# Computed values of mean nearest-neighbour distance, effective electron mass and effective hole mass for crystals of four elements

Calculations with r2SCAN in VASP yield the mean nearest-neighbour distance, effective electron mass and effective hole mass of 12 crystals of four elements, which the table collects. These calculations leave open whether all the crystals can be made, and a number of them exist only on paper.

| crystal | structure | mean nearest-neighbour distance (Å) | electron mass (mₑ) | hole mass (mₑ) |
|---|---|---|---|---|
| MgZnCdSe3 | P3m1 | 2.5298 | 0.146 | 0.37 |
| Ca2HgC3N6 | C2/m | 1.5359 | 1.333 | 0.92 |
| Cu2HgSiTe4 | Aem2 | 2.5950 | 0.062 | 0.15 |
| Zr2SiGeO8 | Imm2 | 1.8563 | 0.547 | 1.75 |
| MgCdC2S6 | R-3 | 1.8935 | 0.537 | 1.13 |
| CuAgSb2Se4 | Pmn2_1 | 2.5064 | 0.274 | 0.77 |
| Cd6TeSe4S | Cm | 2.6344 | 0.103 | 0.31 |
| ZnPb2Te2Se | P3m1 | 2.8697 | 0.204 | 0.65 |
| Mg4HfTiS8 | P222_1 | 2.4423 | 1.311 | 0.76 |
| AlInCu2Te4 | I-4 | 2.6187 | 0.108 | 0.23 |
| Na6ZnSe3S | P6_3mc | 2.6484 | 0.246 | 0.69 |
| Mg3Zn3Te5S | P3m1 | 2.6193 | 0.164 | 0.38 |

The largest mean nearest-neighbour distance in the table belongs to ZnPb2Te2Se, the smallest mean nearest-neighbour distance to Ca2HgC3N6. On the whole, a larger mean nearest-neighbour distance goes with a smaller effective electron mass. ZnPb2Te2Se and Cu2HgSiTe4 depart from this pattern. The mean nearest-neighbour distance is larger for ZnPb2Te2Se (2.8697 Å) than for Cu2HgSiTe4 (2.5950 Å), yet the effective electron mass of ZnPb2Te2Se, at 0.204 mₑ, is larger than the 0.062 mₑ found for Cu2HgSiTe4.